Calculations with PBEsol in VASP provided the band gap, Young's modulus and formation energy of 17 crystals of four elements, which are listed in the table below.

```
crystal      structure  band gap (eV)  Young's modulus (GPa)  formation energy (eV/atom)
Ga4SbAsP2         Pmm2          0.358                    108                       -0.26
Cs2TiAg2Se4   P4_2/mcm          1.228                     35                       -0.95
Nb4Co4SnPb3      P-43m          0.951                    186                       -0.10
SrLiGaP2         I-4m2          0.658                     74                       -0.79
MgZnNF           P-6m2          0.000                    121                       -1.31
Ga4InSb4P          I-4          0.149                     79                       -0.14
LuYCo6B4        P6/mmm          0.000                    337                       -0.58
Mg4GaCuO6         P2/m          0.492                    211                       -2.22
ScHfNi4Si4        Cmmm          0.000                    197                       -0.85
KNaAl2Te4         I422          1.422                     34                       -0.70
GaInCdSe4         P222          0.839                     45                       -0.55
LaScInN3          I4mm          0.230                    171                       -1.02
NaAg2IBr2         P3m1          1.241                     28                       -0.74
KYMgN2           P-4m2          1.089                     47                       -0.74
NbAlWC           P-6m2          0.000                    323                       -0.33
ScAlIn2O6       P4/mmm          0.000                    152                       -1.87
Y4MgZnS8         F-43m          1.038                     69                       -1.81
```

For most pairs of crystals, the one with the larger band gap has the lower Young's modulus. Nb4Co4SnPb3 and Ga4InSb4P run against this tendency. Nb4Co4SnPb3 has the larger band gap of the two (0.951 eV and 0.149 eV), while its Young's modulus is higher (186 GPa and 79 GPa). Likewise, Mg4GaCuO6 has a larger band gap than MgZnNF (0.492 eV versus 0.000 eV), while its Young's modulus is higher, at 211 GPa against 121 GPa. Of all entries, LuYCo6B4 shows the highest Young's modulus and NaAg2IBr2 the lowest, with values of 337 GPa and 28 GPa. Measured band gaps are usually larger than those calculated with PBEsol.